Crystals that contain zinc: Poisson's ratio, maximum zone-centre phonon frequency without LO shift, longitudinal speed of sound and formation energy

Table 1 lists the Poisson's ratio, maximum zone-centre phonon frequency without LO shift, longitudinal speed of sound and formation energy of 6 crystals that contain zinc, calculated at the PET-OMat-S+D3(BJ) level with UPET.

| crystal | structure | Poisson's ratio | max. phonon at Γ, no LO shift (cm⁻¹) | longitudinal speed of sound (km/s) | formation energy (eV/atom) |
|---|---|---|---|---|---|
| Zn4TeSe3 | P-43m | 0.3057 | 207 | 4.14 | -0.5728 |
| Zn3HgS4 | P3m1 | 0.3270 | 345 | 4.52 | -0.6763 |
| ZnCdTe2 | P3m1 | 0.3428 | 177 | 3.32 | -0.3492 |
| ZnCdHgTe3 | P3m1 | 0.3463 | 184 | 3.05 | -0.2552 |
| MgZn2Cd2Te5 | R3m | 0.3468 | 278 | 3.39 | -0.4386 |
| ZnHg2Se3 | I-4m2 | 0.3552 | 199 | 3.21 | -0.3052 |

In this table, longitudinal speed of sound and formation energy rank the crystals in strictly opposite order. For the 3 entries that contain cadmium, the mean longitudinal speed of sound is 3.25 km/s, against 3.96 km/s for the others.